We calculated the volume per atom and maximum atomic spin moment of 18 crystals of space group I4/mmm with PBE+U, using VASP, and list them in the following table. Unlike the calculated columns, the mean atomic mass comes from the formula.

| crystal | volume per atom (Å³) | max. spin moment of an atom (μB) | mean atomic mass (u) |
|---|---|---|---|
| K2LiCoF6 | 13.25 | 3.3 | 25.8 |
| Na2Ca2V3O10 | 11.62 | 0.4 | 25.8 |
| CaCo2F8 | 20.63 | 3.2 | 28.2 |
| RbNa2Mn2F7 | 15.47 | 4.7 | 31.2 |
| Rb2SrV2O7 | 14.09 | 0.0 | 39.4 |
| Sr3Co2O5F2 | 13.35 | 2.1 | 41.6 |
| Ca2In2NiO6 | 13.51 | 1.6 | 42.2 |
| Sr5Fe2MoO10 | 14.95 | 4.2 | 44.8 |
| GdMg8Ni4 | 17.68 | 7.0 | 45.1 |
| Ba2SrCr2O7 | 13.76 | 2.1 | 48.2 |
| La4Ni3O10 | 12.38 | 1.6 | 52.5 |
| BaTa2Fe2O9 | 14.64 | 4.2 | 53.9 |
| Ba5CrNi2O10 | 16.19 | 2.6 | 56.4 |
| La2V3Tl2O10 | 14.19 | 1.0 | 58.8 |
| GdNi2Si3 | 15.46 | 6.9 | 59.8 |
| Ba5Mn2BiO10 | 16.43 | 3.7 | 64.7 |
| Mn2Pb5BiO10 | 15.06 | 3.7 | 84.2 |
| GdAl8Au4Si | 18.73 | 6.9 | 84.9 |

A larger maximum atomic spin moment mostly goes with a larger volume per atom, though not in every case. Compared with CaCo2F8, GdNi2Si3 has a larger maximum atomic spin moment (6.9 μB versus 3.2 μB) and yet a smaller volume per atom (15.46 Å³ versus 20.63 Å³). The comparison of K2LiCoF6 with La2V3Tl2O10 also runs against the tendency. K2LiCoF6 has a larger maximum atomic spin moment, 3.3 μB compared with 1.0 μB, while its volume per atom, 13.25 Å³, is smaller than that of La2V3Tl2O10, 14.19 Å³.